We calculated the gap between filled and empty levels and maximum atomic spin moment of 9 point defects in crystals that contain magnesium with HSEsol. The calculations were run in VASP 6.6.1, and the results are collected in the table below. The crystal structures were relaxed beforehand with PBEsol, a different method from the one used for the values here.

```
crystal    crystal structure                                                                               defect  gap between filled and empty levels (eV)  max. spin moment of an atom (μB)
Mg2TiO4               spinel                                                                             3.12% Cl                                       2.4                              0.61
MgTiO3                   R-3                                                                              16.7% N                                       2.2                              0.57
Mg4Zn3O7                R-3m                                                                             11.1% Au                                       1.8                              0.49
Mg2GeSnN4                 Pc                                                                               25% Cu                                       1.7                              0.66
Li6MgCl8               Fm-3m                                           Cl vacancy (5-fold site), cell of 29 atoms                                       1.2                              0.06
MgZnO2                  P3m1                                           Zn vacancy (site 2 of 2), cell of 31 atoms                                       0.4                              0.47
Mg3Sb2                  C2/m  Mg vacancy (6-fold site), −2% biaxial strain in the (10-10) plane, cell of 29 atoms                                       0.0                              0.00
Mg3Zn2O5                R-3m                                                         Zn vacancy, cell of 39 atoms                                       0.0                              0.34
MgSiN2                   R3m                                                                              7.14% C                                       0.0                              0.37
```

Of the crystals listed, Mg2GeSnN4 with 25% Cu has the largest maximum atomic spin moment, at 0.66 μB, and the Mg vacancy in Mg3Sb2 has the smallest maximum atomic spin moment, at 0.00 μB. The gap between filled and empty levels and the maximum atomic spin moment tend to go together here. Where the gap between filled and empty levels is larger, the maximum atomic spin moment is mostly larger as well.

MgTiO3 with 16.7% N and Mg2GeSnN4 with 25% Cu show an exception. The gap between filled and empty levels is larger for MgTiO3 with 16.7% N (2.2 eV, against 1.7 eV for Mg2GeSnN4 with 25% Cu), yet the maximum atomic spin moment of MgTiO3 with 16.7% N is smaller: 0.57 μB against 0.66 μB. Averaged over the 5 crystals that contain oxygen, the maximum atomic spin moment is 0.50 μB, compared with 0.27 μB for the rest.